### Computed outward shift of the neighbours and maximum shift of a host atom of point defects in crystals that contain hafnium

All values in the following table come from PET-MAD-S 1.6 calculations in UPET and give the outward shift of the neighbours and maximum shift of a host atom of 10 point defects in crystals that contain hafnium.

| crystal | crystal structure | defect | mean outward shift of neighbours (Å) | max. shift of a host atom (Å) |
|---|---|---|---|---|
| Hf8N5 | P-4m2 | N vacancy (site 1 of 4), cell of 25 atoms | 0.021 | 0.04 |
| ZrHf3N4 | P4/mmm | N vacancy (next to 5 Hf and 1 Zr), cell of 31 atoms | 0.000 | 0.04 |
| Hf3NbN4 | Pm-3m | Hf-on-Nb antisite, cell of 32 atoms | -0.043 | 0.04 |
| Zr2Hf3N5 | C2/m | Hf-on-Zr antisite, cell of 30 atoms | -0.045 | 0.05 |
| HfN | NiAs type | N vacancy, cell of 35 atoms | 0.007 | 0.05 |
| Zr3HfSi4S4 | I4mm | Si vacancy, cell of 23 atoms | 0.006 | 0.07 |
| HfTi3N4 | R-3m | Hf vacancy, cell of 31 atoms | 0.050 | 0.09 |
| HfTaC2 | P4/mmm | C vacancy (next to 4 Hf and 2 Ta), cell of 31 atoms | 0.075 | 0.14 |
| HfMoAs2 | Imm2 | Mo-on-As antisite (next to 2 Hf and 4 Mo), cell of 36 atoms | 0.027 | 0.22 |
| Hf2CS | R-3m | Hf-on-S antisite, cell of 28 atoms | 0.024 | 0.29 |

The outward shift of the neighbours and the maximum shift of a host atom broadly move together here, with a larger outward shift of the neighbours typically paired with a larger maximum shift of a host atom. The N vacancy in Hf8N5 and the Hf-on-Zr antisite in Zr2Hf3N5 break the pattern: the N vacancy in Hf8N5 has the larger outward shift of the neighbours of the two (0.021 Å versus -0.045 Å), and still its maximum shift of a host atom (0.04 Å) is smaller than that of the Hf-on-Zr antisite in Zr2Hf3N5 (0.05 Å). Of all the crystals in the table, the C vacancy in HfTaC2 has the largest outward shift of the neighbours at 0.075 Å, while the Hf-on-Zr antisite in Zr2Hf3N5 has the smallest at -0.045 Å.